# Defect formation energy and density of states near the Fermi level of tantalum vacancies

The table below lists the defect formation energy and density of states near the Fermi level of 17 tantalum vacancies, all calculated with PBE+D3(BJ) in GPAW.

```
crystal,crystal structure,defect,defect formation energy (eV),DOS within 0.4 eV of the Fermi level (states/eV per atom)
Ta3NbS8,Pmm2,"Ta vacancy (site 1 of 3), cell of 23 atoms",5.847,0.6
TaSe2,P6_3/mmc,"Ta vacancy, cell of 23 atoms",1.672,0.6
TaSeS,P3m1,"Ta vacancy (site 4 of 4), cell of 35 atoms",4.116,0.6
Ta2ReWS8,Pmm2,"Ta vacancy (site 2 of 2), cell of 23 atoms",7.329,0.5
TaNbS4,P6_3/mmc,"Ta vacancy, cell of 35 atoms",5.616,0.5
TaVSe4,P-6m2,"Ta vacancy, cell of 23 atoms",4.043,0.5
Ta2Se3S,P3m1,"Ta vacancy (next to 6 Se), cell of 23 atoms",3.517,0.5
Ta2WMoS8,Pmm2,"Ta vacancy (site 1 of 2), cell of 23 atoms",6.375,0.5
TaMoTeS3,P3m1,"Ta vacancy, cell of 23 atoms",5.664,0.4
Ta2Mo2Se7S,P3m1,"Ta vacancy (next to 3 S and 3 Se), cell of 35 atoms",4.233,0.3
TaSnSe2S2,P3m1,"Ta vacancy, cell of 23 atoms",3.435,0.3
TaWS4,P-6m2,"Ta vacancy, cell of 23 atoms",5.569,0.3
TaSnS4,P2/m,"Ta vacancy, cell of 23 atoms",4.666,0.3
TaMoSe2S2,P3m1,"Ta vacancy, cell of 23 atoms",4.418,0.3
TaWSe2S2,P3m1,"Ta vacancy, cell of 23 atoms",4.430,0.3
TaMoSe3S,P3m1,"Ta vacancy, cell of 23 atoms",3.827,0.2
Ta2PdS6,C2/m,"Ta vacancy, cell of 26 atoms",6.630,0.2
```

The highest defect formation energy in the table belongs to the Ta vacancy in Ta2ReWS8 (7.329 eV), and the lowest to the Ta vacancy in TaSe2 (1.672 eV). Sorting by density of states near the Fermi level does not bring the defect formation energy into any recognisable order here. Mean defect formation energy: 3.743 eV for the 9 crystals that contain selenium, 5.962 eV for all the others.

All defects are taken as neutral. Defect energies refer to exchange of atoms with the pure elements.